The table lists band gap, density and effective hole mass for 7 crystals that contain indium, calculated with PBEsol in VASP 6.6.1.

<table>
<tr><th>crystal</th><th>structure</th><th>band gap (eV)</th><th>density (g/cm³)</th><th>hole mass (mₑ)</th></tr>
<tr><td>ScAl2In3N6</td><td>P2/m</td><td>0.97</td><td>6.6</td><td>0.50</td></tr>
<tr><td>In3SbO6</td><td>R3</td><td>1.32</td><td>7.0</td><td>1.81</td></tr>
<tr><td>AlGaIn2Se4</td><td>Pm</td><td>0.72</td><td>5.6</td><td>0.31</td></tr>
<tr><td>InF</td><td>rock salt</td><td>0.66</td><td>5.6</td><td>0.18</td></tr>
<tr><td>Y2Sc5InN8</td><td>Pm</td><td>0.31</td><td>5.4</td><td>0.43</td></tr>
<tr><td>Rb2ScInF6</td><td>Fm-3m</td><td>3.63</td><td>3.9</td><td>1.09</td></tr>
<tr><td>InAlN2</td><td>Pm</td><td>1.67</td><td>6.7</td><td>0.75</td></tr>
</table>

Of all entries, In3SbO6 has the largest effective hole mass at 1.81 mₑ, while InF has the smallest at 0.18 mₑ. Crystals with a larger effective hole mass mostly have a larger band gap. The comparison between In3SbO6 and Rb2ScInF6 breaks the pattern. The effective hole mass is 1.81 mₑ for In3SbO6 and 1.09 mₑ for Rb2ScInF6, but the band gap of In3SbO6, 1.32 eV, is smaller than the 3.63 eV found for Rb2ScInF6.